### Data set on elemental crystals: estimated Vickers hardness and bulk modulus

This section reports the estimated Vickers hardness and bulk modulus of 11 elemental crystals. The values were calculated with MACE 0.3.16, using MACE-MPA-0.

| crystal | estimated Vickers hardness (GPa) | bulk modulus (GPa) |
|---|---|---|
| C (Ia-3) | 79 | 387.2 |
| C (R-3) | 69 | 420.6 |
| Si (Ia-3) | 8 | 67.0 |
| C (P4_32_12) | 67 | 441.9 |
| Si (Cmcm) | 6 | 72.5 |
| Sn (P6_3/mmc) | 2 | 38.9 |
| Sn (diamond) | 2 | 36.2 |
| Ge (diamond) | 6 | 73.4 |
| Si (P6_3/mmc) | 8 | 86.5 |
| Ge (P4_32_12) | 6 | 64.1 |
| Ge (R-3) | 5 | 65.8 |

Averaged over the 3 crystals that contain carbon, the estimated Vickers hardness is 72 GPa. For the remaining crystals the mean is 5 GPa. The bulk moduli roughly follow the estimated Vickers hardnesses, with the higher bulk moduli found mostly among the crystals of higher estimated Vickers hardness. This does not hold for C (Ia-3) compared with C (P4_32_12). With a higher estimated Vickers hardness, 79 GPa versus 67 GPa, C (Ia-3) nonetheless has a lower bulk modulus, 387.2 GPa versus 441.9 GPa.